### Computed density of states near the Fermi level, density and mean nearest-neighbour distance of crystals of space group R-3m that contain nitrogen

Listed below are 6 crystals of space group R-3m that contain nitrogen. For each, the density of states near the Fermi level, density and mean nearest-neighbour distance were obtained by calculation with PBEsol in the unnamed plane-wave code.

| crystal | DOS within 0.2 eV of the Fermi level (states/eV per atom) | density (g/cm³) | mean nearest-neighbour distance (Å) |
|---|---|---|---|
| Fe4N | 1.05 | 8.107 | 2.127 |
| V5CN4 | 0.73 | 6.296 | 2.030 |
| Zr2V3N5 | 0.66 | 6.902 | 2.117 |
| Ti4NbN5 | 0.43 | 6.172 | 2.110 |
| Ti5C2N3 | 0.32 | 5.321 | 2.113 |
| CdSiN2 | 0.20 | 4.658 | 1.795 |

Crystals with a larger mean nearest-neighbour distance tend to have a higher density as well. A counterexample is provided by Ti5C2N3 and V5CN4. The mean nearest-neighbour distance is 2.113 Å for Ti5C2N3 and 2.030 Å for V5CN4, so that of Ti5C2N3 is larger. The density is 5.321 g/cm³ for Ti5C2N3 and 6.296 g/cm³ for V5CN4, so that of Ti5C2N3 is lower. The largest mean nearest-neighbour distance in the table belongs to Fe4N, with 2.127 Å, and the smallest to CdSiN2, with 1.795 Å.